## Crystals of space group Imm2 that contain antimony: shear modulus, formation energy and lattice parameter a

In this exercise we look at 8 crystals of space group Imm2 that contain antimony. For each one, the shear modulus, formation energy and lattice parameter a were calculated with PBE, using VASP 6.6.1.

\begin{tabular}{lrrr}
\hline
crystal & shear modulus (GPa) & formation energy (eV/atom) & a (Å) \\
\hline
Ga5SbP4 & 45.29 & -0.33 & 3.990 \\
Ga5Sb2As2P & 36.03 & -0.26 & 4.168 \\
AlGa2Sb2As & 31.33 & -0.22 & 4.290 \\
In3SbAsP & 24.00 & -0.17 & 4.431 \\
AlGa2Sb3 & 29.08 & -0.16 & 4.405 \\
Al4InSb5 & 26.76 & -0.15 & 4.463 \\
Al2InSb3 & 25.56 & -0.15 & 4.494 \\
GaIn2Sb3 & 21.75 & -0.13 & 4.592 \\
\hline
\end{tabular}

Now compare lattice parameter a with shear modulus. On the whole, the crystals with a larger lattice parameter a are the ones whose shear modulus is lower. An exception appears with Al4InSb5 and In3SbAsP. Although Al4InSb5 has the larger lattice parameter a (4.463 Å against 4.431 Å), its shear modulus of 26.76 GPa is higher than the 24.00 GPa of In3SbAsP. The shear modulus ranges from 21.75 GPa for GaIn2Sb3 up to 45.29 GPa for Ga5SbP4.